Crystals that contain nickel: maximum atomic spin moments

Here we list 8 crystals that contain nickel together with their maximum atomic spin moments. The values are results of r2SCAN+rVV10 calculations that we run in the unnamed code. A relaxation with PBE provides the crystal structures for these calculations. The mean atomic mass is not a calculated result. It follows from the formula.

```
crystal     structure  mean atomic mass (u)  max. spin moment of an atom (μB)
Ni3Cu3Ir2        P2/m                    94                             0.886
MgNiO2           C2/m                    29                             1.669
NiPtF6            R-3                    46                             1.706
CoNiPdPt         Pmmm                   105                             2.293
Ba4FeNiO8          Pc                    57                             2.697
Nd2NiO4        I4/mmm                    59                             2.978
Mn3Ni3SbP2        P-6                    58                             3.358
Mn7FeNi8         Fmmm                    57                             3.760
```

Mn7FeNi8 shows the largest maximum atomic spin moment in the table, at 3.760 μB, while Ni3Cu3Ir2 has the smallest, at 0.886 μB. Sorting by mean atomic mass does not bring the maximum atomic spin moment values into any clear order.